**Calculated electron affinity and ionisation energy of films that contain nitrogen**

Using SIESTA with vdW-DF, I obtained the electron affinity and ionisation energy of 7 films that contain nitrogen, listed in the table below. The crystal structures had been relaxed with PBE before these calculations.

```
crystal,crystal structure,film,electron affinity (eV),ionisation energy (eV)
AlBN2(11-20),P3m1,5.7 Å,2.8,5.184
Lu2Sc3N5(010),Immm,9.2 Å,3.1,3.158
Al5As2N3(100),I-4m2,7.1 Å,3.8,3.857
Si3N4(0001),P6_3/m,7.3 Å,4.0,5.809
Al2PN(11-20),R3m,8.7 Å,4.1,5.068
GaN(110),zinc blende,9.6 Å,4.3,5.824
Sn3N4(0001),P6_3/m,3.5 Å,4.9,6.059
```

Crystals with a larger electron affinity tend to have a higher ionisation energy as well, although the trend is not without exceptions. This does not hold for Al5As2N3(100) and AlBN2(11-20). Although the electron affinity of Al5As2N3(100) is larger (3.8 eV compared with 2.8 eV), its ionisation energy of 3.857 eV is lower than the 5.184 eV of AlBN2(11-20).